This table covers 6 films with (110) faces. For each, it gives the ionisation energy, electron affinity and band gap. We calculated them with PBEsol in VASP 6.6.1. The geometries come from an earlier relaxation with PBE.

| crystal | crystal structure | film | ionisation energy (eV) | electron affinity (eV) | band gap (eV) |
|---|---|---|---|---|---|
| C(110) | diamond | 16.4 Å, H-capped | 3.0 | 0.940 | 2.0 |
| CsAu(110) | CsCl type | 12.4 Å | 3.8 | 2.434 | 1.4 |
| InSb(110) | – | 12 Å, Sb at the surface | 4.6 | 4.098 | 0.5 |
| Si(110) | diamond | 3.9 Å, H-capped | 5.1 | 3.068 | 2.1 |
| AlP(110) | zinc blende | 3.9 Å | 6.1 | 3.830 | 2.2 |
| CdF2(110) | fluorite | 3.9 Å | 7.9 | 4.781 | 3.1 |

In most cases, a higher ionisation energy comes with a larger band gap. InSb(110) and C(110) break the pattern. The ionisation energy is 4.6 eV for InSb(110) and 3.0 eV for C(110). The band gap is 0.5 eV for InSb(110) and 2.0 eV for C(110), so that of InSb(110) is smaller. CdF2(110) has the largest band gap in the table, 3.1 eV. InSb(110) has the smallest, 0.5 eV.